For 13 point defects in crystals that contain germanium, the table lists distance to the site's neighbours and change in volume per atom as calculated at the PET-OMat-S level in UPET.

| crystal | crystal structure | defect | mean distance to neighbours (Å) | change in volume (%) |
|---|---|---|---|---|
| Ge5Sn3 | P-43m | 16.7% C | 2.18 | -8.98 |
| SiGeSn | P3m1 | 25% B | 2.31 | -6.06 |
| ZnGeH6 | R-3 | Cu-doped, cell of 32 atoms | 1.71 | -2.53 |
| Ru4Si3Ge | R3 | Co-doped, cell of 32 atoms | 2.69 | -0.92 |
| WSiGe | I4mm | 11.1% Al | 2.69 | -0.13 |
| Mg2Ge | antifluorite | Ag-doped, cell of 48 atoms | 2.85 | -0.07 |
| Si6Ge5C | P3m1 | As-doped, cell of 36 atoms | 2.43 | 0.06 |
| Si5Ge | Pmma | As-doped, cell of 48 atoms | 2.48 | 0.31 |
| SiGe | C2/m | 8.33% Sb | 2.61 | 2.16 |
| Ge11Sn5 | P3m1 | 20% Bi | 2.83 | 2.65 |
| ZnGeN2 | R3m | Sb-doped, cell of 28 atoms | 2.15 | 3.16 |
| Si2Ge3SnN8 | Pm | Bi-doped, cell of 28 atoms | 2.17 | 3.58 |
| Si3GeC2 | P3m1 | Bi-doped, cell of 24 atoms | 2.33 | 3.93 |

At the top end of distance to the site's neighbours is Ag-doped Mg2Ge with 2.85 Å. At the bottom end is Cu-doped ZnGeH6 with 1.71 Å. I see no clear relation between distance to the site's neighbours and change in volume per atom in this table. With distance to the site's neighbours values of 2.18 Å and 2.15 Å, Ge5Sn3 with 16.7% C and Sb-doped ZnGeN2 are almost equal in this respect, yet their change in volume per atom differs clearly: -8.98 % against 3.16 %.